### Substitution energy, maximum gap near the Fermi level and change in volume per atom of copper-doped crystals that contain oxygen

Here we compare 7 copper-doped crystals that contain oxygen. For each, the table gives the substitution energy, maximum gap near the Fermi level and change in volume per atom. These were calculated with r2SCAN, using the unnamed code.

```
crystal     crystal structure                      defect  substitution energy (eV)  max. gap near the Fermi level (eV)  change in volume (%)
Ta2O5                    C2/c  Cu-doped, cell of 42 atoms                      13.2                                 3.3                 -1.79
TiO2                 I4_1/amd  Cu-doped, cell of 54 atoms                      10.5                                 1.6                 -0.27
MgWO4                    P2/c  Cu-doped, cell of 24 atoms                       5.3                                 1.6                 -0.18
Mg3Zn2CdO6               P31m  Cu-doped, cell of 36 atoms                       2.7                                 0.7                 -0.10
La2MgMnO6                 R-3  Cu-doped, cell of 40 atoms                       5.0                                 0.8                 -0.03
LaAlO3                   R-3c  Cu-doped, cell of 70 atoms                       7.3                                 2.8                  0.53
Li2ZrTeO6                  R3  Cu-doped, cell of 40 atoms                       3.5                                 1.3                  0.85
```

Of all crystals in the table, Cu-doped Ta2O5 has the largest maximum gap near the Fermi level, at 3.3 eV. The smallest maximum gap near the Fermi level belongs to Cu-doped Mg3Zn2CdO6, at 0.7 eV. A larger maximum gap near the Fermi level usually means a higher substitution energy in this table. The link is a tendency, not an exact one. An exception appears with Cu-doped LaAlO3 and Cu-doped TiO2. Of the two, Cu-doped LaAlO3 has the larger maximum gap near the Fermi level: 2.8 eV versus 1.6 eV. Its substitution energy, however, is lower: 7.3 eV versus 10.5 eV. Each defect is neutral. The reference for its energy is exchange of atoms with the pure elements.